The table below lists the mean nearest-neighbour distance, lattice parameter b, lattice parameter c and band gap of 6 crystals of space group Pmc2_1 that contain selenium, as calculated with LDA in CP2K 2026.2.

```
crystal  mean nearest-neighbour distance (Å)   b (Å)   c (Å)  band gap (eV)
Fe2SeS                                 2.162  5.9053  5.1616          0.000
MgZnSe2                                2.456  7.0556  6.6652          1.681
MnNiSeS                                2.188  5.5431  6.4918          0.000
ZnCdSe2                                2.469  7.1365  6.7395          0.703
Ge2SeS                                 2.473  5.6737  7.7759          0.377
Ti2SeS                                 2.423  5.9751  6.2151          0.000
```

The table shows a tendency for mean nearest-neighbour distance and lattice parameter c to increase together, though not without exceptions. This does not hold for Ti2SeS and MnNiSeS. The mean nearest-neighbour distance is 2.423 Å for Ti2SeS and 2.188 Å for MnNiSeS, while the lattice parameter c is 6.2151 Å and 6.4918 Å, so the lattice parameter c of Ti2SeS is smaller.

The band gaps reported here, calculated with LDA, are usually smaller than measured values.